# Crystals that contain tin and their calculated mean nearest-neighbour distance and density

These 12 crystals that contain tin are listed with their mean nearest-neighbour distance and density, which we calculated with LDA in Quantum ESPRESSO. The mean atomic mass column comes from the formula alone, not from the calculations.

| crystal | structure | mean atomic mass (u) | mean nearest-neighbour distance (Å) | density (g/cm³) |
|---|---|---|---|---|
| CuAg5Sn6 | P-3m1 | 109.60 | 2.71 | 8.71 |
| HfSnSe4 | P-3m1 | 102.18 | 2.67 | 7.07 |
| NiSn | CsCl type | 88.70 | 2.71 | 9.66 |
| VCoSn | half-Heusler | 76.19 | 2.46 | 8.30 |
| SiSn | CsCl type | 73.40 | 2.97 | 6.03 |
| BaSnO3 | cubic perovskite | 60.81 | 2.22 | 7.37 |
| Ba2TiSnO6 | P4/mmm | 53.72 | 2.14 | 6.86 |
| Hf2SiSnO8 | I-4m2 | 52.65 | 1.83 | 7.52 |
| SnO2 | I4_1/amd | 50.24 | 2.05 | 6.21 |
| ZrSnO4 | Cmmm | 45.66 | 2.06 | 6.21 |
| SiGeSn2O8 | I-4m2 | 38.84 | 1.75 | 5.96 |
| ZrSiGeSnO8 | I-4m2 | 36.55 | 1.75 | 5.51 |

The density spans from ZrSiGeSnO8, at 5.51 g/cm³, to NiSn, at 9.66 g/cm³. A higher density usually comes with a higher mean atomic mass here, with some exceptions. The trend fails for Hf2SiSnO8 and SiSn. Hf2SiSnO8 leads in density, 7.52 g/cm³ to 6.03 g/cm³, and yet its mean atomic mass of 52.65 u is lower than the 73.40 u of SiSn. SiSn is less dense than Hf2SiSnO8 despite its heavier atoms because they take up more room, 20.2 Å³ per atom against 11.6 Å³. Density is mean atomic mass divided by volume per atom, so the larger volume explains it. With density values of 6.03 g/cm³ and 5.96 g/cm³, SiSn and SiGeSn2O8 are close. Their mean atomic masses, 73.40 u and 38.84 u, are far apart. The 7 crystals that contain oxygen have a mean density of 6.52 g/cm³. For the others it is 7.95 g/cm³. One limit of these calculations is that they do not show whether the crystals can be made. Some of them are purely on paper.